The density and volume per atom of crystals of three elements

This table holds calculated density and volume per atom for 11 crystals of three elements. The method was PBE, run in the unnamed plane-wave code. The mean atomic mass is not a calculated result. It follows from the formula.

| crystal | structure | density (g/cm³) | mean atomic mass (u) | volume per atom (Å³) |
|---|---|---|---|---|
| AlGa2N3 | I4/mmm | 6.2 | 34.7 | 9.3 |
| Al3BN2 | P-6m2 | 1.8 | 20.0 | 18.0 |
| YZr2O2 | P6/mmm | 5.6 | 60.7 | 18.1 |
| Ti2TeS | P6_3/mmc | 5.8 | 63.8 | 18.4 |
| TaNbO | Pmmn | 8.6 | 96.6 | 18.8 |
| PdW2Si5 | Cmmm | 5.7 | 76.8 | 22.3 |
| ZnRhSe3 | cubic perovskite | 5.7 | 81.0 | 23.5 |
| TaAgS2 | P6/mmm | 6.1 | 88.2 | 24.2 |
| HfSn2S6 | P-31m | 4.1 | 67.6 | 27.1 |
| BaTl3B | P6_3/mmc | 8.4 | 152.3 | 30.0 |
| La3LuO2 | I4/mmm | 4.9 | 103.9 | 35.5 |

- Where the volume per atom is larger, the mean atomic mass is mostly higher too.
- Check HfSn2S6 and TaNbO for yourself. HfSn2S6 has the larger volume per atom (27.1 Å³, against 18.8 Å³ for TaNbO), yet its mean atomic mass (67.6 u) is lower than that of TaNbO (96.6 u).
- In volume per atom, La3LuO2 leads the table with 35.5 Å³. AlGa2N3 comes last with 9.3 Å³.